**Effective hole mass, volume per atom and maximum zone-centre phonon frequency without LO shift for a set of crystals that contain boron**

For this part of the work we calculated the effective hole mass, volume per atom and maximum zone-centre phonon frequency without LO shift of 6 crystals that contain boron, using optB88-vdW as implemented in CP2K, and the results are collected in the table below.

| crystal | structure | hole mass (mₑ) | volume per atom (Å³) | max. phonon at Γ, no LO shift (cm⁻¹) |
|---|---|---|---|---|
| B2PN | P-6m2 | 0.13 | 12.4 | 1331.49 |
| Al3BAs2P2 | P3m1 | 0.28 | 19.9 | 656.81 |
| GaBAs2 | P-4m2 | 0.13 | 18.8 | 585.96 |
| BAs | zinc blende | 0.24 | 14.1 | 672.78 |
| B2PN | R3m | 0.32 | 8.9 | 961.34 |
| B2PN | Cmm2 | 0.51 | 13.0 | 1219.28 |

The highest maximum zone-centre phonon frequency without LO shift in the table belongs to B2PN (P-6m2) (1331.49 cm⁻¹), and the lowest to GaBAs2 (585.96 cm⁻¹). There is a general tendency for the maximum zone-centre phonon frequency without LO shift to be lower where the volume per atom is larger, even if not every crystal follows it. This tendency does not hold everywhere. B2PN (P-6m2) has a larger volume per atom than B2PN (R3m) (12.4 Å³ against 8.9 Å³), yet its maximum zone-centre phonon frequency without LO shift of 1331.49 cm⁻¹ is higher than the 961.34 cm⁻¹ of B2PN (R3m). Taking the mean maximum zone-centre phonon frequency without LO shift separately, we obtain 1170.70 cm⁻¹ for the 3 crystals that contain nitrogen and 638.52 cm⁻¹ for all others.